### Results for films that contain germanium: minimum direct gap, electron affinity and ionisation energy

This report covers 10 films that contain germanium. For each of them I calculated the minimum direct gap, electron affinity and ionisation energy with PBEsol in CP2K, and the table gives the values. All structures were relaxed beforehand with r2SCAN, and I kept them fixed for the calculations reported here.

```json
[
  {"crystal": "Sc2HfGeO7(010)", "crystal structure": "Cm", "film": "4.4 Å", "minimum direct gap (eV)": 3.36, "electron affinity (eV)": 2.4, "ionisation energy (eV)": 5.72},
  {"crystal": "SiGe2(001)", "crystal structure": "C2/c", "film": "12.9 Å, H-capped", "minimum direct gap (eV)": 0.78, "electron affinity (eV)": 3.3, "ionisation energy (eV)": 4.05},
  {"crystal": "Si2GeSnC2(100)", "crystal structure": "I-4m2", "film": "3.5 Å", "minimum direct gap (eV)": 0.45, "electron affinity (eV)": 3.7, "ionisation energy (eV)": 4.14},
  {"crystal": "Si3Ge2(001)", "crystal structure": "C2/m", "film": "16.1 Å, H-capped", "minimum direct gap (eV)": 0.95, "electron affinity (eV)": 3.8, "ionisation energy (eV)": 4.71},
  {"crystal": "Ge2Sb2Te5(010)", "crystal structure": "Cm", "film": "6.0 Å", "minimum direct gap (eV)": 0.80, "electron affinity (eV)": 3.9, "ionisation energy (eV)": 4.66},
  {"crystal": "TiNiGe(110)", "crystal structure": "half-Heusler", "film": "11.9 Å", "minimum direct gap (eV)": 0.20, "electron affinity (eV)": 4.1, "ionisation energy (eV)": 4.22},
  {"crystal": "GeSnO4(100)", "crystal structure": "I-4m2", "film": "7.8 Å", "minimum direct gap (eV)": 1.86, "electron affinity (eV)": 5.1, "ionisation energy (eV)": 6.58},
  {"crystal": "SiGeO4(001)", "crystal structure": "P-42_1m", "film": "5.6 Å", "minimum direct gap (eV)": 3.11, "electron affinity (eV)": 5.3, "ionisation energy (eV)": 8.23},
  {"crystal": "Ge2SiN4(010)", "crystal structure": "P2_1/m", "film": "4.5 Å", "minimum direct gap (eV)": 0.58, "electron affinity (eV)": 5.5, "ionisation energy (eV)": 6.04},
  {"crystal": "HfGeO4(010)", "crystal structure": "Cmmm", "film": "9.9 Å", "minimum direct gap (eV)": 0.95, "electron affinity (eV)": 6.0, "ionisation energy (eV)": 6.92}
]
```

I see a general tendency for a larger electron affinity to go with a higher ionisation energy. I note an exception in TiNiGe(110) compared with Sc2HfGeO7(010): its electron affinity is larger (4.1 eV versus 2.4 eV), while its ionisation energy is lower (4.22 eV versus 5.72 eV). Among the crystals that contain oxygen, 4 in all, the ionisation energy averages 6.86 eV, against 4.64 eV for the others.